**Calculated distance to the site's neighbours and change in volume per atom of bismuth-doped crystals**

The following table gives distance to the site's neighbours and change in volume per atom for each of 18 bismuth-doped crystals, as calculated at the PET-OMat-S level in UPET.

```
crystal     crystal structure                                                               defect  mean distance to neighbours (Å)  change in volume (%)
LiTi2O4                  Imm2                                           Bi-doped, cell of 35 atoms                            2.298                   7.3
ZrRuO4                   Cmmm                                           Bi-doped, cell of 24 atoms                            2.238                   5.2
Ge3N4                   I-43d                                           Bi-doped, cell of 28 atoms                            2.195                   4.7
Si3GeO8                  P2/m                                           Bi-doped, cell of 48 atoms                            2.089                   4.5
HfTi3O8                  Immm                                           Bi-doped, cell of 36 atoms                            2.227                   3.8
GeSnO4                  I-4m2                                           Bi-doped, cell of 30 atoms                            2.190                   3.2
SiGe                     P2/m                                           Bi-doped, cell of 24 atoms                            2.676                   3.2
Ba3ZrHf2O9             P4/mmm                                           Bi-doped, cell of 30 atoms                            2.250                   2.7
Cd2HgSeS2                P3m1                                           Bi-doped, cell of 24 atoms                            2.775                   2.7
Zn3HgS4                 P-4m2  Bi-doped, +1.2% biaxial strain in the (001) plane, cell of 32 atoms                            2.644                   2.7
Al2Ga3As5                 R3m                                           Bi-doped, cell of 30 atoms                            2.694                   2.3
CdSiP2                  I-42d                                           Bi-doped, cell of 40 atoms                            2.796                   1.4
SiGe2Sn                  P3m1                                           Bi-doped, cell of 32 atoms                            2.752                   1.2
AuSn                NiAs type                                           Bi-doped, cell of 32 atoms                            3.000                   0.7
GdSb                rock salt                                           Bi-doped, cell of 32 atoms                            3.175                   0.4
Cd2HgTe2S                P3m1                                           Bi-doped, cell of 24 atoms                            2.861                   0.3
MgPbTeSe                  R3m                                           Bi-doped, cell of 28 atoms                            3.127                   0.2
SrHfO3                 I4/mcm                                           Bi-doped, cell of 40 atoms                            2.640                  -0.3
```

When the crystals are compared pairwise, the one with the larger change in volume per atom mostly has the smaller distance to the site's neighbours. Not every pair follows the rule. For Bi-doped CdSiP2 the change in volume per atom is 1.4 % and for Bi-doped SrHfO3 it is -0.3 %, yet the distance to the site's neighbours of Bi-doped CdSiP2 (2.796 Å) is larger than that of Bi-doped SrHfO3 (2.640 Å).

The comparison of Bi-doped LiTi2O4 with Bi-doped GeSnO4 also runs against the tendency. Although the change in volume per atom of Bi-doped LiTi2O4 is larger (7.3 % against 3.2 %), its distance to the site's neighbours of 2.298 Å is larger than the 2.190 Å found for Bi-doped GeSnO4. At the upper end of the change in volume per atom column stands Bi-doped LiTi2O4 with 7.3 %. At the lower end stands Bi-doped SrHfO3 with -0.3 %. If the table is split into the 7 crystals that contain oxygen and the remainder, the mean change in volume per atom is 3.8 % in the first group and 1.8 % in the second.